Films that contain sulfur: surface energy and mean nearest-neighbour distance

Each row of the table is one of 9 films that contain sulfur, and the columns give the surface energy and mean nearest-neighbour distance. All values come from calculations with Stillinger-Weber, run in LAMMPS.

| crystal | crystal structure | film | surface energy (J/m²) | mean nearest-neighbour distance (Å) |
|---|---|---|---|---|
| CdHg2Se2S(100) | Cmc2_1 | 19.2 Å | 0.547 | 2.57 |
| HgS(110) | zinc blende | 14.6 Å | 0.662 | 2.54 |
| CdHgS2(11-20) | R3m | 8.3 Å | 0.790 | 2.53 |
| Cd3Se2S(100) | I-4m2 | 8.6 Å | 0.819 | 2.57 |
| Zn2SeS(010) | Pmc2_1 | 6.8 Å | 0.857 | 2.39 |
| Cd3SeS2(100) | Imm2 | 8.4 Å | 0.866 | 2.54 |
| Cd4HgS5(100) | I-4m2 | 8.4 Å | 0.867 | 2.53 |
| CdS(110) | zinc blende | 10.3 Å | 0.919 | 2.53 |
| Zn2CdS3(100) | Cmc2_1 | 5.9 Å | 1.128 | 2.37 |

Of all crystals in the table, Zn2CdS3(100) has the highest surface energy (1.128 J/m²) and CdHg2Se2S(100) the lowest (0.547 J/m²). Crystals with a larger mean nearest-neighbour distance mostly have a lower surface energy, though not in every case. Not every pair follows the trend. Cd3SeS2(100), whose mean nearest-neighbour distance is larger than that of CdHgS2(11-20) (2.54 Å versus 2.53 Å), has a surface energy of 0.866 J/m², which is higher than the 0.790 J/m² found for CdHgS2(11-20). For the 4 crystals in the table that contain mercury, the surface energy averages 0.717 J/m², while the remaining crystals average 0.918 J/m².